The Debye temperature, elastic constant C12 and density below were calculated for 12 crystals that contain lithium with LDA, using GPAW. The mean atomic mass is not a calculated result. It follows from the formula.

| crystal | structure | elastic Debye temperature (K) | C12 (GPa) | density (g/cm³) | mean atomic mass (u) |
|---|---|---|---|---|---|
| NaLi2P | Heusler | 556 | 27 | 1.963 | 16.96 |
| LiAlGe | half-Heusler | 505 | 33 | 3.424 | 35.52 |
| NaLi2As | Heusler | 418 | 25 | 2.988 | 27.95 |
| Li6MgCl8 | Fm-3m | 412 | 21 | 2.330 | 23.30 |
| LiYS2 | R-3m | 392 | 36 | 3.498 | 39.99 |
| Li2Se | antifluorite | 392 | 21 | 3.038 | 30.95 |
| CaLiAs | P-6m2 | 372 | 35 | 3.343 | 40.65 |
| LiAlSn | half-Heusler | 353 | 33 | 4.023 | 50.88 |
| CaLi2 | cubic Laves | 293 | 13 | 1.159 | 17.99 |
| LiHgP | half-Heusler | 284 | 46 | 7.299 | 79.50 |
| Li2Pt | P6/mmm | 278 | 41 | 9.003 | 69.65 |
| LiGaSe2 | I-42d | 238 | 30 | 4.361 | 58.65 |

By and large, the crystals with the higher elastic constant C12 are also those with the higher density. CaLiAs and LiGaSe2 break the pattern. The elastic constant C12 of CaLiAs is higher (35 GPa against 30 GPa), but its density is lower (3.343 g/cm³ against 4.361 g/cm³). Elastic constant C12 ranges from 13 GPa for CaLi2 to 46 GPa for LiHgP.